**Formation energy, density, effective electron mass and band gap of crystals of space group I-4**

Calculated formation energy, density, effective electron mass and band gap for 8 crystals of space group I-4 follow. Method: LDA, program: CP2K.

```
crystal,formation energy (eV/atom),density (g/cm³),electron mass (mₑ),band gap (eV)
BSbO4,-1.716,4.31,0.57,2.8
AlGaCdTe4,-0.397,5.52,0.47,1.3
SiGe5N8,-0.585,5.62,0.30,2.8
YInAg2S4,-0.881,4.73,0.26,1.2
YInAg2Te4,-0.438,5.74,0.19,1.0
GaAg2BS4,-0.514,4.94,0.19,1.5
YInAg2Se4,-0.668,5.55,0.18,0.9
GaAg2BSe4,-0.228,6.06,0.09,0.8
```

Crystals with a higher density mostly have a higher formation energy as well. Compare SiGe5N8 and AlGaCdTe4: density is 5.62 g/cm³ and 5.52 g/cm³, formation energy is -0.585 eV/atom and -0.397 eV/atom. So SiGe5N8 has the higher density but the lower formation energy.

Some of these crystals exist only on paper. The calculations do not show which of them can be made.